The table below lists the surface energy and work function of 19 films that contain germanium. All values were calculated with PBE in VASP.

| crystal | crystal structure | film | surface energy (J/m²) | work function (eV) |
|---|---|---|---|---|
| W3SiGe5(010) | Fmm2 | 7.1 Å | 1.6 | 4.4 |
| SrNi2Ge2(100) | I4/mmm | 8.4 Å | 1.0 | 3.9 |
| Cu2GeSe3(010) | Imm2 | 11.9 Å | 0.2 | 4.8 |
| Ge3Sn4(001) | C2/m | 18.5 Å | 0.3 | 4.1 |
| GePb(110) | zinc blende | 13.6 Å | 0.5 | 4.3 |
| CuAuGe2(10-10) | P-3m1 | 10.3 Å | 0.6 | 4.5 |
| PtGe(001) | Pnma | 6.2 Å | 1.0 | 4.6 |
| SrHfRu2Ge2(100) | Pmn2_1 | 4.4 Å | 1.0 | 3.0 |
| VMoGe4(010) | P2_1/m | 5.2 Å | 1.6 | 4.5 |
| WSiGe(010) | Fmm2 | 14.0 Å | 1.9 | 4.4 |
| Co2SiGe(001) | P2_1 | 13.6 Å | 1.8 | 4.5 |
| NbNi2Ge(100) | Pmmn | 8.0 Å | 1.9 | 4.5 |
| NiPtGe2(010) | Pmc2_1 | 18.2 Å | 1.5 | 4.7 |
| Li2CuGe(110) | F-43m | 4.2 Å | 0.7 | 3.2 |
| LaRhGe3(100) | I4mm | 6.7 Å | 0.9 | 3.9 |
| NiPdSiGe(010) | Pmn2_1 | 17.1 Å | 1.3 | 4.7 |
| NiPdGe(11-20) | P3m1 | 4.1 Å | 1.2 | 4.6 |
| Ti3NiPt2Ge3(100) | I-4m2 | 4.1 Å | 1.6 | 4.4 |
| CoNiGe2(010) | Pmc2_1 | 5.9 Å | 1.8 | 4.3 |

Averaged over the 3 crystals that contain copper, the surface energy comes to 0.5 J/m², compared with 1.3 J/m² for the others. Knowing the surface energy of a crystal in this table does not allow a reliable guess at its work function.